## Crystals of three elements: mean nearest-neighbour distance, minimum direct gap and formation energy

The mean nearest-neighbour distance, minimum direct gap and formation energy of 17 crystals of three elements are shown below. They were computed with the unnamed plane-wave code at the PBE level.

```
crystal    structure  mean nearest-neighbour distance (Å)  minimum direct gap (eV)  formation energy (eV/atom)
InAlSb2          R3m                                 2.74                    0.187                       -0.13
CdHgS2            Cm                                 2.57                    0.249                       -0.40
Cs2SnI6        Fm-3m                                 3.21                    0.259                       -1.06
In6AsP5           Cm                                 2.44                    0.259                       -0.13
V3In3N8          P-6                                 1.86                    0.840                       -0.18
Ga3InP4           Cm                                 2.41                    0.915                       -0.35
Sc2Ge2Te5         Cm                                 2.84                    1.086                       -0.68
Mg3CdO4           Pm                                 2.01                    1.760                       -2.19
K2SnBr6       P2_1/c                                 2.82                    1.819                       -1.29
La4N2O3         Pnnm                                 2.41                    2.310                       -2.38
GeSnO4          P2_1                                 1.84                    2.376                       -1.45
Ag4Br3Cl       Pm-3m                                 2.89                    2.588                       -0.40
Hf3TiO8         Amm2                                 2.00                    2.893                       -3.26
Si2N2O          Imm2                                 1.68                    4.698                       -1.57
Si2N2O        Cmc2_1                                 1.68                    4.906                       -1.61
LuAlO3          R-3c                                 1.96                    4.964                       -3.20
Y2Si2O7       P2_1/m                                 1.74                    5.342                       -3.22
```

The formation energy is almost equal for Hf3TiO8 (-3.26 eV/atom) and LuAlO3 (-3.20 eV/atom). The minimum direct gap is not: 2.893 eV against 4.964 eV. The table shows a tendency. The higher the formation energy, the smaller the minimum direct gap, in most cases. The tendency does not hold for Ag4Br3Cl and Mg3CdO4. The formation energy of Ag4Br3Cl is higher: -0.40 eV/atom against -2.19 eV/atom. But its minimum direct gap is larger: 2.588 eV against 1.760 eV. Si2N2O (Imm2) is another exception. Its formation energy of -1.57 eV/atom is higher than that of La4N2O3 (-2.38 eV/atom), yet its minimum direct gap of 4.698 eV is larger than the 2.310 eV of La4N2O3. The 8 crystals that contain oxygen have a mean formation energy of -2.36 eV/atom. The others have a mean of -0.51 eV/atom.